Listed below are 14 point defects in crystals that contain nitrogen with their distance to the site's neighbours and change in volume per atom, calculated in UPET at the PET-OMat-S level.

```
crystal     crystal structure                                                                defect  mean distance to neighbours (Å)  change in volume (%)
GaN                  wurtzite                                             P-doped, cell of 36 atoms                            2.225                 3.596
Zr3HfN4                  Imm2                                                              6.25% Cl                            2.500                 3.133
Si3N4                   I-43d                                            Al-doped, cell of 28 atoms                            1.875                 1.742
Al3InN4                 Pm-3m                                             Y-doped, cell of 32 atoms                            2.188                 1.690
GaInAsN                  P3m1                                            Pb-doped, cell of 36 atoms                            2.526                 1.611
Hf3N4                   Fd-3m                                            In-doped, cell of 28 atoms                            2.176                 1.103
YSc5N6                   P2/m                                             C-doped, cell of 24 atoms                            2.300                 0.894
YSc4N5                   C2/m                                             C-doped, cell of 30 atoms                            2.298                 0.698
Ta3Cr3W2N4               P4mm                                                               12.5% C                            2.190                 0.328
TaNbCN                   P3m1                                                               11.1% H                            2.308                 0.207
Zr2Hf3N5                 C2/m                                                                 10% O                            2.356                 0.200
BN                     Cmc2_1  O-doped, +1.6% biaxial strain in the (11-20) plane, cell of 32 atoms                            1.667                -0.032
Al3AsN2                 I-4m2                    11.1% Se, −0.75% biaxial strain in the (001) plane                            2.422                -0.225
Ge2N2O                 Cmc2_1                                            Si-doped, cell of 40 atoms                            1.724                -1.322
```

The change in volume per atom is largest for P-doped GaN, at 3.596 %, and smallest for Si-doped Ge2N2O, at -1.322 %. Within this table, knowing the change in volume per atom of a crystal does not indicate its distance to the site's neighbours.